A table of calculated densities of states near the Fermi level for crystals that contain platinum

Using VASP 6.6.1 and HSE06+D3(BJ), we determined the densities of states near the Fermi level of 6 crystals that contain platinum. The table summarizes these results. The calculations were carried out on structures relaxed with r2SCAN+D3(BJ). Unlike the other columns, the mean atomic mass was derived from the formula rather than calculated.

```json
[
  {"crystal": "NbPt2Te3Se3", "structure": "P3m1", "DOS within 0.2 eV of the Fermi level (states/eV per atom)": 0.31, "mean atomic mass (u)": 122.5},
  {"crystal": "TaPt2Te3Se3", "structure": "P3m1", "DOS within 0.2 eV of the Fermi level (states/eV per atom)": 0.30, "mean atomic mass (u)": 132.3},
  {"crystal": "TaPtSe4", "structure": "P-3m1", "DOS within 0.2 eV of the Fermi level (states/eV per atom)": 0.27, "mean atomic mass (u)": 115.3},
  {"crystal": "VPt2Te3Se3", "structure": "P3m1", "DOS within 0.2 eV of the Fermi level (states/eV per atom)": 0.20, "mean atomic mass (u)": 117.9},
  {"crystal": "TaPt2Se4S2", "structure": "P3m1", "DOS within 0.2 eV of the Fermi level (states/eV per atom)": 0.19, "mean atomic mass (u)": 105.7},
  {"crystal": "PtSe2", "structure": "CdI2 type", "DOS within 0.2 eV of the Fermi level (states/eV per atom)": 0.07, "mean atomic mass (u)": 117.7}
]
```

The data showed a general tendency for the mean atomic mass to be higher where the density of states near the Fermi level was higher. The comparison of NbPt2Te3Se3 with TaPt2Te3Se3 ran counter to this: a density of states near the Fermi level of 0.31 states/eV per atom against 0.30 states/eV per atom came with a mean atomic mass of 122.5 u against 132.3 u, so the mean atomic mass of NbPt2Te3Se3 was lower. In the series VPt2Te3Se3 0.20 states/eV per atom, NbPt2Te3Se3 0.31 states/eV per atom, TaPt2Te3Se3 0.30 states/eV per atom, where only one element changed down its group, the density of states near the Fermi level rose at some steps and fell at others. A mean density of states near the Fermi level of 0.27 states/eV per atom was found for the 3 crystals that contain tellurium, and one of 0.18 states/eV per atom for the rest. The calculations placed NbPt2Te3Se3 at the top of the range in density of states near the Fermi level, with 0.31 states/eV per atom, and PtSe2 at the bottom, with 0.07 states/eV per atom.